**Sheets that contain zirconium and their calculated effective electron mass, effective hole mass and band gap**

The effective electron mass, effective hole mass and band gap of 8 sheets that contain zirconium were calculated with PBEsol, using the unnamed plane-wave code, and are collected in the table.

```
crystal      electron mass (mₑ)  hole mass (mₑ)  band gap (eV)
Zr4IN4Cl3                   0.3           0.445           1.76
Zr8IBrN8Cl6                 0.3           0.441           1.77
Zr4BrN4Cl3                  0.3           0.434           1.78
ZrSeS                       0.3           0.169           0.41
ZrHf2TiS8                   0.5           0.211           0.58
ZrS3                        0.5           0.459           1.00
ZrTiS6                      0.6           0.425           0.54
ZrTiSnS6                    0.6           0.393           0.73
```

In most cases, the band gap is larger where the effective hole mass is larger. ZrS3 and Zr4BrN4Cl3 depart from this tendency. ZrS3 has the larger effective hole mass (0.459 mₑ against 0.434 mₑ), yet its band gap (1.00 eV) is smaller than that of Zr4BrN4Cl3 (1.78 eV).